# Calculated density of states near the Fermi level and mean nearest-neighbour distance for crystals that contain nitrogen

Take 14 crystals that contain nitrogen. Their density of states near the Fermi level and mean nearest-neighbour distance were worked out with LDA in GPAW, and that is what the table shows. The mean atomic mass column is different from the others, since it comes straight from the formula rather than from any calculation.

```
crystal     structure  DOS within 0.2 eV of the Fermi level (states/eV per atom)  mean nearest-neighbour distance (Å)  mean atomic mass (u)
HfTi3CN3        Pm-3m                                                      0.332                               2.1431                    47
TiMo3N4         P-3m1                                                      0.404                               2.1227                    49
Sc3AlN          Pm-3m                                                      0.439                               2.3419                    35
CoN       zinc blende                                                      0.692                               1.8069                    36
Al3RhN          Pm-3m                                                      0.279                               2.1101                    40
TaW2N3            R32                                                      0.428                               2.1735                    98
ZrTaN          P4/nmm                                                      0.456                               2.1181                    95
CuBiN2          I-42d                                                      0.416                               2.0361                    75
Sc3InN          Pm-3m                                                      0.438                               2.3628                    53
TaMoN2          P-6m2                                                      0.375                               2.1595                    76
TaMoCN         P4/mmm                                                      0.595                               2.1420                    76
Cu2NCl             C2                                                      0.421                               2.0054                    44
W2MoN3          P-6m2                                                      0.527                               2.1403                    84
Nb2MoN3         P-6m2                                                      0.363                               2.1744                    54
```

Of all the crystals here, the mean nearest-neighbour distance is largest for Sc3InN (2.3628 Å) and smallest for CoN (1.8069 Å). In this table the mean nearest-neighbour distance and the mean atomic mass don't show any clear relation to each other. HfTi3CN3 and TaMoN2 have nearly the same mean nearest-neighbour distance, 2.1431 Å and 2.1595 Å, yet their mean atomic masses are clearly apart, at 47 u and 76 u.